# Density of states near the Fermi level and net spin moment per atom of films with (0001) faces

The table below lists the density of states near the Fermi level and net spin moment per atom of 10 films with (0001) faces, all calculated with PBEsol in FLEUR.

\begin{tabular}{lrrrr}
\hline
crystal & crystal structure & film & DOS within 0.2 eV of the Fermi level (states/eV per atom) & net moment per atom (μB) \\
\hline
VSi2(0001) & – & 8 Å, V at the surface & 0.7 & 0.175 \\
Co(0001) & P6\_3/mmc & 4.0 Å & 0.8 & 1.662 \\
CoNiCu(0001) & – & 12 Å, Cu at the surface & 1.0 & 0.749 \\
CoNi(0001) & – & 8 Å, Ni at the surface & 1.1 & 1.174 \\
Co2Ru(0001) & – & 12 Å, Ru at the surface & 1.2 & 0.918 \\
NiAgAu(0001) & – & 14 Å, Ni at the surface & 1.3 & 0.178 \\
Mn3Sn(0001) & P6\_3/mmc & 4.2 Å & 1.4 & 2.035 \\
CoNi2(0001) & – & 12 Å, Co at the surface & 1.4 & 0.992 \\
Ce2O3(0001) & P-3m1 & 5.9 Å & 2.0 & 0.400 \\
Ce2SO2(0001) & – & 12 Å, S at the surface & 2.0 & 0.353 \\
\hline
\end{tabular}

Knowing the net spin moment per atom of a crystal in this table tells us little about its density of states near the Fermi level. If we separate out the 5 crystals that contain cobalt, their mean density of states near the Fermi level is 1.1 states/eV per atom, against 1.5 states/eV per atom for the rest. A close match in net spin moment per atom does not guarantee one in density of states near the Fermi level. VSi2(0001) and NiAgAu(0001), at 0.175 μB and 0.178 μB, have densities of states near the Fermi level of 0.7 states/eV per atom and 1.3 states/eV per atom.